Computed volume per atom and band gap for crystals that contain yttrium

The volume per atom and band gap shown here for 14 crystals that contain yttrium were not measured but calculated, with PBE as implemented in VASP.

| crystal | structure | volume per atom (Å³) | band gap (eV) |
|---|---|---|---|
| YScTa2O8 | C2 | 11.936 | 3.8 |
| YInSi2O7 | C2 | 12.839 | 3.5 |
| LaYSc2O6 | P-6m2 | 14.517 | 3.2 |
| YScAlIn2N5 | Imm2 | 12.255 | 1.5 |
| YSc2In2N5 | Cmmm | 12.866 | 0.5 |
| YAlGa2N4 | I-4m2 | 11.071 | 0.3 |
| Y2Sc4AlN7 | Imm2 | 12.141 | 0.2 |
| YCd4BiO4 | P4/mmm | 19.083 | 0.0 |
| Y4Bi3Sb | Pm-3m | 31.172 | 0.0 |
| Y2GaCd2As | Amm2 | 22.885 | 0.0 |
| Y2B | R-3m | 25.446 | 0.0 |
| LaY3Al8 | C2/m | 20.876 | 0.0 |
| Y3SbC | Pm-3m | 23.155 | 0.0 |
| YCoCuP2 | I-4m2 | 14.421 | 0.0 |

The band gap and the volume per atom tended to move in opposite directions: where the band gap was larger, the volume per atom was usually smaller. A comparison of YInSi2O7 and YAlGa2N4 gave a contrary result: YInSi2O7 had a larger band gap (3.5 eV, against 0.3 eV for YAlGa2N4), but its volume per atom was larger (12.839 Å³, against 11.071 Å³).

PBE is known to give somewhat larger volumes than measurement, leading to slightly underestimated densities.